**Calculated degree of spin polarisation near the Fermi level and density of states near the Fermi level for crystals that contain oxygen**

Below are degree of spin polarisation near the Fermi level and density of states near the Fermi level for 18 crystals that contain oxygen. The values come from PBE+U calculations run in GPAW 26.7.0. The crystal structures were relaxed beforehand with PBEsol. The mean atomic mass is not a calculated result. It follows from the formula.

| crystal | structure | degree of spin polarisation (%) | DOS within 0.2 eV of the Fermi level (states/eV per atom) | mean atomic mass (u) |
|---|---|---|---|---|
| La2VCoO6 | P4/mmm | 1.74 | 0.33 | 48.37 |
| ScFeO3 | R3m | 10.18 | 0.14 | 29.76 |
| CdFePb2O4 | Pmmm | 32.26 | 0.09 | 80.83 |
| AlFeBi2O6 | C2/m | 37.91 | 0.03 | 59.68 |
| NiAg2GeO4 | Pmm2 | 39.83 | 0.24 | 51.38 |
| ZnCoSeO | P3m1 | 44.09 | 0.18 | 54.82 |
| NbFePb2O6 | P4/mmm | 53.49 | 0.03 | 65.91 |
| Li2FeCuO4 | I-4m2 | 56.85 | 0.18 | 24.66 |
| V2InAgO6 | P4/mmm | 63.74 | 0.27 | 42.06 |
| CaCoO3 | cubic perovskite | 71.19 | 0.59 | 29.40 |
| La2TiFeO6 | P4/mmm | 71.36 | 0.22 | 47.75 |
| MgCoO3 | cubic perovskite | 77.16 | 0.64 | 26.25 |
| Sr2VSbO6 | P4/mmm | 77.87 | 0.14 | 44.39 |
| ZrCo2PbO6 | P4/mmm | 92.62 | 0.12 | 51.23 |
| SrFeNO2 | P4/mmm | 92.75 | 0.38 | 37.89 |
| FeO | NiAs type | 99.88 | 0.37 | 35.92 |
| CuWPb2O6 | Fm-3m | 100.00 | 0.19 | 75.78 |
| KLaHfFeO6 | F-43m | 100.00 | 0.13 | 50.83 |

Here the density of states near the Fermi level varies without a clear connection to the degree of spin polarisation near the Fermi level. ZrCo2PbO6 and SrFeNO2 have nearly the same degree of spin polarisation near the Fermi level, 92.62 % and 92.75 %. Their density of states near the Fermi level differs clearly: 0.12 states/eV per atom against 0.38 states/eV per atom.